Calculated values of mean nearest-neighbour distances for 13 crystals that contain tantalum follow. Method: PET-OMat-S. Program: UPET. Unlike the other columns, the mean atomic mass follows directly from the formula.

\begin{tabular}{lrrr}
\hline
crystal & structure & mean nearest-neighbour distance (Å) & mean atomic mass (u) \\
\hline
Ta3VO10 & Amm2 & 1.8467 & 53.8 \\
Ta2MoSiO8 & P-4m2 & 1.9929 & 51.2 \\
TaWC2 & P3m1 & 2.0338 & 97.2 \\
Ta3MoO6 & R3 & 2.0989 & 73.5 \\
Ba2TaInO6 & Fm-3m & 2.2182 & 66.6 \\
TiTa3NbC5 & R3m & 2.2207 & 74.4 \\
Hf3TaC4 & R-3m & 2.2874 & 95.6 \\
TaSi2Ge3 & P3m1 & 2.4370 & 75.8 \\
HfTaPd2Si4 & Pm & 2.5347 & 85.6 \\
TaCu2 & cubic Laves & 2.5830 & 102.7 \\
TaNb2Si6 & C222 & 2.5901 & 59.5 \\
Ta2Mo & I4/mmm & 2.7800 & 152.6 \\
TiTaNb2 & P4mm & 2.8493 & 103.7 \\
\hline
\end{tabular}

For TiTaNb2 the mean nearest-neighbour distance is 2.8493 Å, the largest mean nearest-neighbour distance listed. For Ta3VO10 it is 1.8467 Å, the smallest mean nearest-neighbour distance listed. A higher mean atomic mass mostly goes with a larger mean nearest-neighbour distance in this table. TaWC2 has a higher mean atomic mass than TaNb2Si6 (97.2 u against 59.5 u). Its mean nearest-neighbour distance is nevertheless smaller: 2.0338 Å against 2.5901 Å.